Calculated density and lattice parameter a of crystals of space group Cmmm that contain fluorine

This table collects rev-vdW-DF2 results for the density and lattice parameter a of 7 crystals of space group Cmmm that contain fluorine. I performed the calculations with Quantum ESPRESSO 7.5. These calculations do not show whether all of these crystals can be made, and some of them exist only on paper.

| crystal | density (g/cm³) | a (Å) |
|---|---|---|
| HfAg2MoF12 | 4.8 | 7.249 |
| CdCuH2F2 | 5.4 | 5.887 |
| AuAsF4 | 5.8 | 7.797 |
| AuSbF4 | 5.9 | 7.446 |
| NbGaF8 | 4.0 | 5.747 |
| AuBiF4 | 6.9 | 7.425 |
| BeCdH2F2 | 3.6 | 6.031 |

As a rule, though not without exceptions, the crystals with a higher density are also those whose lattice parameter a is larger. An exception: AuBiF4 has a higher density than AuAsF4 (6.9 g/cm³ against 5.8 g/cm³), yet its lattice parameter a of 7.425 Å is smaller than the 7.797 Å of AuAsF4. At the upper end of the lattice parameter a values lies AuAsF4 with 7.797 Å. At the lower end lies NbGaF8 with 5.747 Å.